### Computed distance to the site's neighbours and change in volume per atom for point defects in crystals that contain silicon

We consider 9 point defects in crystals that contain silicon. Their distance to the site's neighbours and change in volume per atom were calculated at the PET-OMat-S level with UPET and are listed in the table.

| crystal | crystal structure | defect | mean distance to neighbours (Å) | change in volume (%) |
|---|---|---|---|---|
| Si3Se2O4 | C2 | Sb-doped, cell of 27 atoms | 1.99 | 2.003 |
| Ti2SiGe | Pmmm | In-doped, cell of 32 atoms | 2.90 | 1.828 |
| HfSi | Pnma | Ta-doped, cell of 32 atoms | 2.73 | −0.747 |
| Pt2MoSi3 | Pmc2_1 | Ge-doped, cell of 24 atoms | 2.65 | 0.695 |
| NbSi3C4 | P3m1 | V-doped, cell of 32 atoms | 1.98 | −1.518 |
| SiC | R3m | 3.12% Li | 2.09 | 0.648 |
| SiO2 | I4_1/amd | 25% N | 1.82 | 3.073 |
| Zr5Si2C3 | R-3m | Al-doped, cell of 30 atoms | 2.92 | 1.092 |
| SiGe11 | P3m1 | Sb-doped, cell of 48 atoms | 2.67 | 1.706 |

Sorting the crystals by distance to the site's neighbours does not bring any clear order into their changes in volume per atom. Among these crystals, SiO2 with 25% N has the largest change in volume per atom, 3.073 %, and V-doped NbSi3C4 the smallest, −1.518 %. The 3 crystals that contain carbon have a mean change in volume per atom of 0.074 %, the others one of 1.426 %.